### Calculated Young's modulus and maximum zone-centre phonon frequency without LO shift in crystals of space group P6_3/m

The table lists Young's modulus and maximum zone-centre phonon frequency without LO shift for 7 crystals of space group P6_3/m. All values were calculated with PBE in the unnamed code.

| crystal | Young's modulus (GPa) | max. phonon at Γ, no LO shift (cm⁻¹) |
|---|---|---|
| Si3N4 | 307.1 | 1026.8 |
| Ge3N4 | 205.6 | 867.1 |
| Sn3N4 | 93.3 | 731.5 |
| Ge3P4 | 47.6 | 386.7 |
| Sc3Ru2 | 84.1 | 378.1 |
| Hf3Ru2 | 90.6 | 361.6 |
| Sn3P4 | 36.7 | 356.8 |

The maximum zone-centre phonon frequency without LO shift and the Young's modulus tend to rise together in this table. Compare Ge3P4 with Hf3Ru2. The maximum zone-centre phonon frequency without LO shift of Ge3P4 is higher: 386.7 cm⁻¹ against 361.6 cm⁻¹. The Young's modulus of Ge3P4 is lower: 47.6 GPa against 90.6 GPa. Crystals that contain nitrogen number 3. Their maximum zone-centre phonon frequency without LO shift averages 875.1 cm⁻¹. The rest average 370.8 cm⁻¹. The series Si3N4 1026.8 cm⁻¹, Ge3N4 867.1 cm⁻¹, Sn3N4 731.5 cm⁻¹ differs in one element only, taken from one group. Each step down lowers the maximum zone-centre phonon frequency without LO shift. The maximum zone-centre phonon frequency without LO shift is highest for Si3N4 (1026.8 cm⁻¹). It is lowest for Sn3P4 (356.8 cm⁻¹).